The table lists the Debye temperature and lattice parameter a of 6 crystals with the fluorite structure, as calculated with LDA in CP2K.

| crystal | elastic Debye temperature (K) | a (Å) |
|---|---|---|
| NiSi2 | 479 | 5.34 |
| NiGe2 | 294 | 5.61 |
| ZrO2 | 655 | 5.02 |
| GePb2 | 76 | 6.98 |
| CoGe2 | 316 | 5.54 |
| CoSi2 | 552 | 5.27 |

Without exception, the ranking by Debye temperature runs opposite to the ranking by lattice parameter a. A mean Debye temperature of 229 K is found for the 3 crystals that contain germanium, compared with 562 K for the rest. Of all crystals in the table, GePb2 has the lowest Debye temperature (76 K) and ZrO2 the highest (655 K).